The following table gives the calculated mean nearest-neighbour distance, density and formation energy of 11 crystals of space group I4/mmm. The calculations were carried out with PET-OMat-S in UPET. No calculation enters the mean atomic mass, which is fixed by the formula of each crystal.

```json
[
  {"crystal": "Ti2Nb2C3N", "mean nearest-neighbour distance (Å)": 2.182, "mean atomic mass (u)": 41.45, "density (g/cm³)": 6.39, "formation energy (eV/atom)": -0.92},
  {"crystal": "MnP4", "mean nearest-neighbour distance (Å)": 2.202, "mean atomic mass (u)": 35.77, "density (g/cm³)": 3.96, "formation energy (eV/atom)": 0.16},
  {"crystal": "ZnIr2B2", "mean nearest-neighbour distance (Å)": 2.238, "mean atomic mass (u)": 94.29, "density (g/cm³)": 13.74, "formation energy (eV/atom)": -0.28},
  {"crystal": "LaSi2", "mean nearest-neighbour distance (Å)": 2.484, "mean atomic mass (u)": 65.03, "density (g/cm³)": 4.22, "formation energy (eV/atom)": -0.24},
  {"crystal": "CuGe2", "mean nearest-neighbour distance (Å)": 2.624, "mean atomic mass (u)": 69.60, "density (g/cm³)": 6.85, "formation energy (eV/atom)": 0.27},
  {"crystal": "Nb2Cu3", "mean nearest-neighbour distance (Å)": 2.648, "mean atomic mass (u)": 75.29, "density (g/cm³)": 8.53, "formation energy (eV/atom)": 0.16},
  {"crystal": "CaMg2Sn2S5", "mean nearest-neighbour distance (Å)": 2.657, "mean atomic mass (u)": 48.64, "density (g/cm³)": 3.64, "formation energy (eV/atom)": -1.10},
  {"crystal": "AlAu2", "mean nearest-neighbour distance (Å)": 2.747, "mean atomic mass (u)": 140.31, "density (g/cm³)": 13.93, "formation energy (eV/atom)": -0.32},
  {"crystal": "Ge3Se2S", "mean nearest-neighbour distance (Å)": 2.750, "mean atomic mass (u)": 67.98, "density (g/cm³)": 5.15, "formation energy (eV/atom)": -0.19},
  {"crystal": "Pb3Se2S", "mean nearest-neighbour distance (Å)": 3.037, "mean atomic mass (u)": 135.27, "density (g/cm³)": 7.73, "formation energy (eV/atom)": -0.55},
  {"crystal": "HfCd3", "mean nearest-neighbour distance (Å)": 3.065, "mean atomic mass (u)": 128.93, "density (g/cm³)": 9.99, "formation energy (eV/atom)": 0.13}
]
```

Crystals with a higher density tend to have a higher mean atomic mass as well. The tendency does not hold for Ti2Nb2C3N and LaSi2. Here Ti2Nb2C3N has the higher density (6.39 g/cm³, against 4.22 g/cm³ for LaSi2), but its mean atomic mass, 41.45 u, is lower than the 65.03 u found for LaSi2.

The atoms of LaSi2 occupy more volume than those of Ti2Nb2C3N, with 25.6 Å³ per atom compared with 10.8 Å³. This is sufficient to make LaSi2 the less dense of the two, even though its atoms are heavier. Another deviation is observed for ZnIr2B2 and Pb3Se2S. Of the two, the higher density belongs to ZnIr2B2, at 13.74 g/cm³ against 7.73 g/cm³, whereas the mean atomic mass of ZnIr2B2 is lower, at 94.29 u against 135.27 u. That Pb3Se2S is less dense than ZnIr2B2, although its atoms are heavier, is due to the greater room they occupy. Each atom in Pb3Se2S takes up 29.1 Å³ on average, as against 11.4 Å³ in ZnIr2B2.